**Exercise: density, volume per atom, effective hole mass and effective electron mass of crystals that contain oxygen**

We consider 11 crystals that contain oxygen. For each of them, density, volume per atom, effective hole mass and effective electron mass were calculated with PBE, using VASP.

```
crystal           density (g/cm³)  volume per atom (Å³)  hole mass (mₑ)  electron mass (mₑ)
FeHO2 (Pnma)                  4.2                   8.8            1.44               2.438
Na3LiNb4O12 (R3)              4.1                  12.8            3.23               2.323
BaZrAl2O6 (Imm2)              5.6                  11.3            1.28               1.553
TaBi3O7 (P-1)                 9.0                  15.3            0.98               1.356
AlAuO3 (C2/c)                 7.6                  11.9            1.79               1.105
RbLiTa2O6 (R3m)               6.9                  13.2            1.61               0.695
Tl6WO6 (R-3)                  8.0                  24.2            0.62               0.680
La2O3 (Ia-3)                  5.8                  18.5            1.84               0.670
Tl3SbO3 (R3m)                 7.9                  23.5            0.95               0.600
LaTaSn2O6 (R-3)               6.9                  15.8            0.71               0.457
MgSnO3 (R3m)                  4.6                  13.9            1.49               0.192
```

Look at the column for the effective electron mass. Its largest entry, 2.438 mₑ, is that of FeHO2. Its smallest entry, 0.192 mₑ, is that of MgSnO3. A tendency appears when we sort by the effective electron mass. As the effective electron mass becomes larger, the volume per atom mostly becomes smaller. Tl6WO6 and MgSnO3 run against this tendency. Although Tl6WO6 has the larger effective electron mass (0.680 mₑ, compared with 0.192 mₑ for MgSnO3), its volume per atom of 24.2 Å³ is larger than the 13.9 Å³ of MgSnO3.